Here are 9 crystals that contain sodium. For each one we give the band gap, formation energy and mean nearest-neighbour distance, calculated with PBEsol in Quantum ESPRESSO.

```
crystal,structure,band gap (eV),formation energy (eV/atom),mean nearest-neighbour distance (Å)
NaPb,P4/mmm,0.0,-0.1384,3.3278
Na4Li8HgPb3,Pm-3m,0.0,-0.2558,2.9505
NaClO4,P4_2/nmc,5.1,-0.6381,1.6390
Na2PdF6,Fm-3m,2.0,-1.9526,2.1061
NaV2HO6,R3,2.2,-1.9994,1.6899
RbNaTa4O12,F-43m,0.0,-2.4847,2.1120
NaNbO3,Amm2,2.0,-2.5503,2.0168
Na2TaNbO6,P4/m,1.9,-2.6373,2.0840
NaTaO3,P4/mbm,2.3,-2.7080,2.0858
```

Of all crystals here, NaPb has the largest mean nearest-neighbour distance: 3.3278 Å. NaClO4 has the smallest mean nearest-neighbour distance: 1.6390 Å. In most cases a larger mean nearest-neighbour distance goes with a smaller band gap. Take NaTaO3 and NaNbO3. The mean nearest-neighbour distance of NaTaO3 is larger, 2.0858 Å against 2.0168 Å. But its band gap is larger, 2.3 eV against 2.0 eV. Here is a pair with almost the same mean nearest-neighbour distance: RbNaTa4O12 at 2.1120 Å, NaTaO3 at 2.0858 Å. The band gap tells them apart. It is 0.0 eV for RbNaTa4O12 and 2.3 eV for NaTaO3. As a rule, band gaps calculated with PBEsol fall short of measured band gaps.